# Computed minimum direct gap and birefringence of crystals of three elements

For 8 crystals of three elements, we calculated the minimum direct gap and birefringence with PBEsol, using VASP. The results are given below.

```
crystal      structure  minimum direct gap (eV)  birefringence, extraordinary less ordinary index
Li2SnF6          P-31m                    5.183                                            0.0033
ZrSi5N8          F-43m                    3.420                                            0.0000
NaInF4            R-3m                    4.311                                           -0.0196
Na3SbSe4         I-43m                    0.859                                            0.0000
Rb3TaO8          I-42m                    3.343                                            0.0066
PbZrO3             R3m                    3.008                                           -0.0600
TaCoSn    half-Heusler                    1.482                                            0.0000
ZnGa2S4          P-42m                    2.067                                           -0.0161
```

Across these crystals, the minimum direct gap does not follow the birefringence in any clear way. Rb3TaO8 has the highest birefringence in the table, and PbZrO3 has the lowest birefringence.